## A table of formation energy and density of states near the Fermi level for crystals of space group R3m

Let me start with what is in the table: 19 crystals of space group R3m and their formation energy and density of states near the Fermi level, each value from a GPAW calculation with LDA.

```
crystal	formation energy (eV/atom)	DOS within 0.2 eV of the Fermi level (states/eV per atom)
Ga2BiAs	-0.08	0.107
Si2GeC	0.35	0.233
Hg2AsI	-0.18	0.098
SiSn2C	0.57	0.222
TaCo3CuW	-0.06	1.310
ZrAs	-1.22	0.264
SrCuAgSi	-0.25	0.337
In2SiS	-0.12	0.193
Ga2GeTe	-0.13	0.075
Pt4Si3Ge	-0.51	0.236
LiAlPBr	-0.31	0.321
GaAgSeS	-0.05	0.755
SiPb2C	0.84	0.326
HfWSiC	-0.38	0.428
BeGeBi2	0.26	0.161
Co3Au3Sn2	0.14	0.924
AlGaBiAs	-0.08	0.085
TaNbCN	-1.07	0.301
TaWCN	-0.56	0.323
```

Of all the crystals here, SiPb2C gives the highest formation energy, 0.84 eV/atom, and ZrAs the lowest formation energy, -1.22 eV/atom. Here the formation energy doesn't say much about the density of states near the Fermi level, and the two don't line up in any clear way.